# Elastic constant C33 and Debye temperature across crystals of space group P4_2/mnm, as calculated

MACE calculations at the MACE-MPA-0 level supplied the elastic constant C33 and Debye temperature of the 13 crystals of space group P4_2/mnm collected here.

```
crystal,C33 (GPa),elastic Debye temperature (K)
CaBi2O6,191,340.49
MgCu4P2,139,332.87
Al2TeO6,484,731.90
TiO2,437,753.39
NbO2,293,520.99
HfO2,455,478.09
CdBi2O6,219,323.94
NbNi4P2,318,461.12
SnO2,355,509.63
GeO2,475,721.42
CaTa2O6,379,477.22
Ni2TeO6,283,501.92
Ta2ZnO6,375,467.15
```

Crystals with a higher Debye temperature tend to have a higher elastic constant C33 as well. The rule does not hold for every pair. NbO2 has a higher Debye temperature than CaTa2O6 (520.99 K against 477.22 K), yet a lower elastic constant C33 (293 GPa against 379 GPa). Ni2TeO6 and Ta2ZnO6 break the pattern as well. At 501.92 K, Ni2TeO6 has the higher Debye temperature of the two, compared with 467.15 K for Ta2ZnO6, and its elastic constant C33 is nevertheless lower, at 283 GPa against 375 GPa.